Table of lattice thermal conductivity at 300 K, refractive index and band gap for crystals that contain oxygen

Calculations with r2SCAN in the unnamed code gave the lattice thermal conductivity at 300 K, refractive index and band gap of the 6 crystals that contain oxygen shown below.

```
crystal,structure,lattice thermal conductivity at 300 K (W/(m K)),long-wavelength refractive index,band gap (eV)
Hf3TiO8,P-43m,4,2.25,3.91
HfO2,Pca2_1,11,2.17,4.95
HfO2,P2_1/c,12,2.13,4.59
MgTiO3,R3c,13,2.17,3.89
HfGeO4,I4_1/a,13,2.08,5.02
Al2O3,R-3c,36,1.75,7.14
```

No crystal in the table exceeds the refractive index of Hf3TiO8, which is 2.25. None falls below that of Al2O3, which is 1.75. A higher lattice thermal conductivity at 300 K generally goes with a lower refractive index. Compare MgTiO3 and HfO2 (P2_1/c). The lattice thermal conductivity at 300 K is higher for MgTiO3 (13 W/(m K)) than for HfO2 (P2_1/c) (12 W/(m K)), while the refractive index is higher for MgTiO3 (2.17) than for HfO2 (P2_1/c) (2.13).